Every value in the table below is a calculated one: the unnamed code was used with r2SCAN+D3(BJ) to obtain the gap between filled and empty levels and distance to the site's neighbours of 12 point defects in crystals that contain tantalum.

```
crystal     crystal structure                      defect  gap between filled and empty levels (eV)  mean distance to neighbours (Å)
YTaO4                    P2/c                    12.5% Se                                     3.376                            2.486
Ba3SrTa2O9             P6_3/m   S-doped, cell of 30 atoms                                     3.368                            2.659
TaGaO4                   P2/c                     6.25% S                                     2.693                            2.299
CaTa4O11               P6_322   V-doped, cell of 32 atoms                                     2.429                            1.914
LiTaO3                    R3c  Ag-doped, cell of 70 atoms                                     1.375                            2.007
MgTa2O6                Pmn2_1   P-doped, cell of 36 atoms                                     0.964                            2.451
K3TaO8                  I-42m  Ti-doped, cell of 48 atoms                                     0.114                            1.991
ScTaO4                   P2/c                      25% Hf                                     0.000                            2.083
TaTe4                  P4/mcc  Nb-doped, cell of 40 atoms                                     0.000                            2.893
Ta2O5                    Cmmm                        5% H                                     0.000                            1.997
TaNbP2                   Imm2   S-doped, cell of 36 atoms                                     0.000                            2.524
Ba2LaTaO6                 R-3  Zr-doped, cell of 40 atoms                                     0.000                            2.088
```

The gap between filled and empty levels and the distance to the site's neighbours seem to vary independently in this set of crystals, with no clear pattern linking them.